**Surface energy and mean nearest-neighbour distance of films that contain aluminium**

We calculated the surface energy and mean nearest-neighbour distance of 12 films that contain aluminium with PET-OMat-S in UPET 0.3.1, and the results are listed below.

```
crystal          crystal structure    film  surface energy (J/m²)  mean nearest-neighbour distance (Å)
GaAlN2(11-20)                  R3m   7.8 Å                  2.001                                 1.87
AlN(0001)                 P6_3/mmc  10.4 Å                  0.750                                 1.91
AlFe6AsN2(100)               I-42m  10.4 Å                  1.600                                 1.97
GaAlP2(11-20)                  R3m   9.6 Å                  0.826                                 2.36
AlIr2Si2(10-10)              P-3m1   3.6 Å                  1.825                                 2.36
AlP(110)               zinc blende  17.4 Å                  0.890                                 2.37
AlFeCoNi(110)                 P4mm   8.1 Å                  1.818                                 2.41
Al5Ni2(110)                   C2/m  10.6 Å                  1.269                                 2.46
TiAl6Ni(010)                  C2/m   7.8 Å                  1.242                                 2.59
LaAl3Cu(100)                  I4mm   8.6 Å                  1.199                                 2.61
Al2CuAg2(001)                 C2/m   9.3 Å                  0.959                                 2.67
Al12W(001)                    Im-3  11.4 Å                  1.194                                 2.71
```

The surface energy ranges from 0.750 J/m² for AlN(0001) up to 2.001 J/m² for GaAlN2(11-20). Knowing the mean nearest-neighbour distance of a crystal here tells you little about its surface energy. AlIr2Si2(10-10) and AlP(110) have nearly the same mean nearest-neighbour distance (2.36 Å and 2.37 Å), but their surface energy differs clearly (1.825 J/m² against 0.890 J/m²).